Computed band gap, electron affinity and ionisation energy of single layers that contain selenium

We calculated the band gap, electron affinity and ionisation energy of 7 single layers that contain selenium. The method was PBEsol+D3, and the program was SIESTA 5.4.2. The results fill the table below. A separate method, PBE+D3(BJ), was used earlier to relax the crystal structures.

| crystal | band gap (eV) | electron affinity (eV) | ionisation energy (eV) |
|---|---|---|---|
| Sn3Se2S4 | 1.22 | 5.2 | 6.44 |
| BiSbTeSe2 | 0.91 | 4.8 | 5.71 |
| Bi2Sb2Te3Se3 | 0.74 | 4.6 | 5.33 |
| MgIn2Se4 | 0.79 | 4.5 | 5.27 |
| BiSb3Te4Se2 | 0.74 | 4.3 | 5.09 |
| As2Se3 | 0.78 | 4.3 | 5.08 |
| BiSb5Te6Se3 | 0.73 | 4.3 | 5.00 |

The electron affinity and the ionisation energy tend to rise together. Where the electron affinity is larger, the ionisation energy is usually higher too. At the top for ionisation energy stands Sn3Se2S4, with 6.44 eV. At the bottom stands BiSb5Te6Se3, with 5.00 eV.